# Computed distance to the site's neighbours and change in volume per atom for a set of point defects in crystals that contain platinum

For 6 point defects in crystals that contain platinum, the distance to the site's neighbours and change in volume per atom were calculated with r2SCAN using the unnamed plane-wave code, and the results are collected in the table below.

```json
[
  {"crystal": "Pt2SiGe", "crystal structure": "Pm", "defect": "25% Sb", "mean distance to neighbours (Å)": 2.8417, "change in volume (%)": 3.71},
  {"crystal": "V3Pt", "crystal structure": "Pm-3n", "defect": "Hf-doped, cell of 32 atoms", "mean distance to neighbours (Å)": 2.8518, "change in volume (%)": 1.79},
  {"crystal": "PtBi2", "crystal structure": "Pa-3", "defect": "12.5% Ag", "mean distance to neighbours (Å)": 2.8869, "change in volume (%)": 1.37},
  {"crystal": "Ti2TaNi6Pt3", "crystal structure": "Pmm2", "defect": "16.7% Cu", "mean distance to neighbours (Å)": 2.6678, "change in volume (%)": 1.22},
  {"crystal": "FePt3", "crystal structure": "P4/mmm", "defect": "Pd-doped, cell of 32 atoms", "mean distance to neighbours (Å)": 2.7446, "change in volume (%)": -0.09},
  {"crystal": "Cs2PtI6", "crystal structure": "Fm-3m", "defect": "4.17% Te", "mean distance to neighbours (Å)": 2.6529, "change in volume (%)": -0.64}
]
```

There is a broad tendency for a larger change in volume per atom to go with a larger distance to the site's neighbours. Compare Pt2SiGe with 25% Sb with PtBi2 with 12.5% Ag: the former has the larger change in volume per atom, at 3.71 % against 1.37 %, but its distance to the site's neighbours of 2.8417 Å is smaller than the 2.8869 Å of PtBi2 with 12.5% Ag. At 2.8869 Å, the distance to the site's neighbours of PtBi2 with 12.5% Ag is the largest in the set. At the other end, Cs2PtI6 with 4.17% Te has a distance to the site's neighbours of 2.6529 Å.